Using SIESTA 5.4.2, the density of states near the Fermi level, mean nearest-neighbour distance and density were calculated at the PBE level for 6 crystals of space group C2/m, and the values are summarised in the following table.

| crystal | DOS within 0.2 eV of the Fermi level (states/eV per atom) | mean nearest-neighbour distance (Å) | density (g/cm³) |
|---|---|---|---|
| TaMo7 | 0.6 | 2.7431 | 10.976 |
| Ga2Pd3Sb2 | 0.4 | 2.5786 | 8.138 |
| Hf4TiN5 | 0.4 | 2.2212 | 12.096 |
| TaNbN2 | 0.3 | 2.1539 | 11.448 |
| MgZn | 0.3 | 2.7737 | 4.125 |
| MgZn2 | 0.3 | 2.7277 | 5.258 |

At 12.096 g/cm³, the density of Hf4TiN5 is the highest in the set. The lowest value, 4.125 g/cm³, belongs to MgZn. In general, the mean nearest-neighbour distance tends to be smaller where the density is higher. The comparison of TaMo7 with Ga2Pd3Sb2 runs counter to this trend. Although TaMo7 has the higher density of the two (10.976 g/cm³ against 8.138 g/cm³), its mean nearest-neighbour distance is larger (2.7431 Å against 2.5786 Å).